## Formation energy, density and mean nearest-neighbour distance across crystals that contain silver

This brief covers 21 crystals that contain silver. The formation energy, density and mean nearest-neighbour distance in the table come from my MACE-MPA-0 calculations in MACE 0.3.16. Mean atomic masses come from the chemical formulas and are not part of the computed results.

| crystal | structure | mean atomic mass (u) | formation energy (eV/atom) | density (g/cm³) | mean nearest-neighbour distance (Å) |
|---|---|---|---|---|---|
| CuAg6Pt7 | Amm2 | 148.31 | −0.024 | 15.2 | 2.779 |
| GaAg3Au3Sb | R3m | 138.25 | 0.014 | 12.1 | 2.837 |
| Zn8Ag3Au5 | Pm-3m | 114.47 | −0.162 | 11.8 | 2.752 |
| Ta2Ga3Ag3 | P-4m2 | 111.83 | 0.261 | 11.0 | 2.789 |
| Cs6CuAgO2 | P-6m2 | 100.09 | −0.565 | 4.1 | 3.078 |
| NiCuAg4Sb2 | Pmm2 | 99.65 | 0.088 | 9.2 | 2.800 |
| NiAg2Sn | F-43m | 98.29 | 0.050 | 9.6 | 2.810 |
| AlCo2AgTe4 | I-42m | 95.39 | −0.075 | 5.7 | 2.580 |
| TiCu2AgW | I4mm | 93.33 | 0.218 | 10.4 | 2.709 |
| Zn8Ag7Au | Pm-3m | 92.19 | −0.071 | 9.5 | 2.751 |
| AlAg4 | R-3m | 91.69 | −0.025 | 8.7 | 2.838 |
| TiAgRhRu | F-43m | 89.93 | −0.089 | 9.8 | 2.707 |
| Cu6AgPt | P-6m2 | 85.53 | −0.034 | 10.7 | 2.609 |
| LiInAgPd | F-43m | 84.01 | −0.397 | 8.1 | 2.812 |
| CoNi2AgGe4 | Pm | 71.84 | −0.105 | 8.1 | 2.391 |
| Ag3AsS3 | R3c | 70.67 | −0.109 | 5.3 | 2.371 |
| GaAg2BiO4 | P-3m1 | 69.80 | −1.005 | 7.5 | 2.132 |
| Na2AgSn | P6_3/mmc | 68.14 | −0.164 | 4.3 | 3.053 |
| MnAg2SnS4 | I-42m | 64.70 | −0.350 | 4.5 | 2.457 |
| AlGaAg2S4 | I-4 | 55.09 | −0.648 | 4.2 | 2.360 |
| CaLaAgTeO6 | F-43m | 51.05 | −1.856 | 5.9 | 2.163 |

I find the highest density for CuAg6Pt7 (15.2 g/cm³) and the lowest for Cs6CuAgO2 (4.1 g/cm³). I see a tendency for a higher density to go with a higher formation energy. It is not without exceptions. Compare Zn8Ag3Au5 with NiCuAg4Sb2: Zn8Ag3Au5 has the higher density (11.8 g/cm³ versus 9.2 g/cm³), but a formation energy (−0.162 eV/atom) that is lower than that of NiCuAg4Sb2 (0.088 eV/atom). The tendency also fails for GaAg2BiO4 and Na2AgSn. I get 7.5 g/cm³ and 4.3 g/cm³ for the density, so GaAg2BiO4 has the higher density, but I get −1.005 eV/atom and −0.164 eV/atom for the formation energy, so its formation energy is lower. The crystals that contain sulfur, 3 in number, average 4.7 g/cm³ in density, while the rest average 9.0 g/cm³.